### Density of states near the Fermi level, surface energy and work function of films with (110) faces that contain nitrogen

We calculate the density of states near the Fermi level, surface energy and work function of 11 films with (110) faces that contain nitrogen with PBE, using CP2K, and collect the results in the table below.

| crystal | crystal structure | film | DOS within 0.2 eV of the Fermi level (states/eV per atom) | surface energy (J/m²) | work function (eV) |
|---|---|---|---|---|---|
| HfTiCN(110) | P4/mmm | 11.1 Å | 0.2 | 1.6 | 3.159 |
| MgHf2IN3(110) | P4/mmm | 9.0 Å | 0.3 | 0.5 | 4.507 |
| ZrHfCN(110) | P4/mmm | 4.6 Å | 0.3 | 1.7 | 2.692 |
| WMoN2(110) | I4mm | 6.0 Å | 0.3 | 1.7 | 3.864 |
| ZrHfN2(110) | P4/mmm | 6.8 Å | 0.4 | 1.4 | 2.189 |
| Ti2CN(110) | P4/mmm | 4.2 Å | 0.4 | 1.6 | 3.170 |
| ZrNbCN(110) | P4/mmm | 9.1 Å | 0.4 | 1.3 | 3.064 |
| HfNbCN(110) | P4/mmm | 11.2 Å | 0.4 | 1.5 | 3.311 |
| Hf2TiN3(110) | I4/mmm | 4.5 Å | 0.5 | 1.6 | 2.410 |
| HfTiN2(110) | P4/mmm | 4.3 Å | 0.5 | 1.4 | 2.376 |
| Ti2N(110) | I4_1/amd | 5.9 Å | 1.0 | 2.7 | 2.942 |

In this table, surface energy and density of states near the Fermi level show no clear relation.